# Distance to the site's neighbours and density of states near the Fermi level computed for point defects in crystals that contain zirconium

The table lists distance to the site's neighbours and density of states near the Fermi level for 19 point defects in crystals that contain zirconium, calculated with PBE in VASP.

```json
[
  {"crystal": "ZrAl3", "crystal structure": "I4/mmm", "defect": "25% Ta", "mean distance to neighbours (Å)": 2.88, "DOS within 0.4 eV of the Fermi level (states/eV per atom)": 0.28},
  {"crystal": "ZrTi2H3", "crystal structure": "Ama2", "defect": "Mo-doped, cell of 24 atoms", "mean distance to neighbours (Å)": 1.86, "DOS within 0.4 eV of the Fermi level (states/eV per atom)": 0.65},
  {"crystal": "Zr2TiN3", "crystal structure": "I4/mmm", "defect": "Hf-doped, cell of 30 atoms", "mean distance to neighbours (Å)": 2.23, "DOS within 0.4 eV of the Fermi level (states/eV per atom)": 0.39},
  {"crystal": "ZrHfTiN3", "crystal structure": "P3m1", "defect": "Nb-doped, cell of 24 atoms", "mean distance to neighbours (Å)": 2.26, "DOS within 0.4 eV of the Fermi level (states/eV per atom)": 0.36},
  {"crystal": "Zr2Ni", "crystal structure": "I4/mcm", "defect": "12.5% Pt", "mean distance to neighbours (Å)": 2.79, "DOS within 0.4 eV of the Fermi level (states/eV per atom)": 1.18},
  {"crystal": "ZrHfN2", "crystal structure": "P3m1", "defect": "11.1% Ti", "mean distance to neighbours (Å)": 2.24, "DOS within 0.4 eV of the Fermi level (states/eV per atom)": 0.33},
  {"crystal": "ZrWS4", "crystal structure": "Pc", "defect": "6.25% Sb", "mean distance to neighbours (Å)": 3.05, "DOS within 0.4 eV of the Fermi level (states/eV per atom)": 0.46},
  {"crystal": "ZrTiN2", "crystal structure": "P4/mmm", "defect": "12.5% O", "mean distance to neighbours (Å)": 2.35, "DOS within 0.4 eV of the Fermi level (states/eV per atom)": 0.38},
  {"crystal": "ZrS", "crystal structure": "Pmmn", "defect": "6.25% Hf, +1% biaxial strain in the (100) plane", "mean distance to neighbours (Å)": 2.66, "DOS within 0.4 eV of the Fermi level (states/eV per atom)": 0.61},
  {"crystal": "ZrTa2C3", "crystal structure": "Pmmn", "defect": "8.33% N", "mean distance to neighbours (Å)": 2.30, "DOS within 0.4 eV of the Fermi level (states/eV per atom)": 0.29},
  {"crystal": "ZrHf2Ti3N6", "crystal structure": "P2/m", "defect": "8.33% S", "mean distance to neighbours (Å)": 2.46, "DOS within 0.4 eV of the Fermi level (states/eV per atom)": 0.39},
  {"crystal": "Zr2HfTiN4", "crystal structure": "R3m", "defect": "12.5% Ta", "mean distance to neighbours (Å)": 2.22, "DOS within 0.4 eV of the Fermi level (states/eV per atom)": 0.35},
  {"crystal": "ZrSnSe2S2", "crystal structure": "–", "defect": "12.5% Cl, sheet", "mean distance to neighbours (Å)": 2.84, "DOS within 0.4 eV of the Fermi level (states/eV per atom)": 0.13},
  {"crystal": "ZrRuP", "crystal structure": "P-62m", "defect": "11.1% As", "mean distance to neighbours (Å)": 2.71, "DOS within 0.4 eV of the Fermi level (states/eV per atom)": 0.54},
  {"crystal": "Zr3O", "crystal structure": "R-3c", "defect": "P-doped, cell of 32 atoms", "mean distance to neighbours (Å)": 2.48, "DOS within 0.4 eV of the Fermi level (states/eV per atom)": 0.68},
  {"crystal": "ZrHf5N6", "crystal structure": "P-6m2", "defect": "6.67% W", "mean distance to neighbours (Å)": 2.23, "DOS within 0.4 eV of the Fermi level (states/eV per atom)": 0.26},
  {"crystal": "Zr4MoC5", "crystal structure": "R-3m", "defect": "Ta-doped, cell of 30 atoms", "mean distance to neighbours (Å)": 2.26, "DOS within 0.4 eV of the Fermi level (states/eV per atom)": 0.25},
  {"crystal": "Zr2Hf5N7", "crystal structure": "Immm", "defect": "10% Ta", "mean distance to neighbours (Å)": 2.29, "DOS within 0.4 eV of the Fermi level (states/eV per atom)": 0.32},
  {"crystal": "ZrHfC2", "crystal structure": "R-3m", "defect": "12.5% F", "mean distance to neighbours (Å)": 2.44, "DOS within 0.4 eV of the Fermi level (states/eV per atom)": 0.25}
]
```

Here the distance to the site's neighbours says little about the density of states near the Fermi level. The mean distance to the site's neighbours is 2.85 Å among the 3 crystals that contain sulfur and 2.38 Å among the others. ZrWS4 with 6.25% Sb has the largest distance to the site's neighbours (3.05 Å), Mo-doped ZrTi2H3 the smallest distance to the site's neighbours (1.86 Å). Although P-doped Zr3O and ZrHfC2 with 12.5% F have almost equal distance to the site's neighbours (2.48 Å, 2.44 Å), the density of states near the Fermi level is 0.68 states/eV per atom for P-doped Zr3O and 0.25 states/eV per atom for ZrHfC2 with 12.5% F.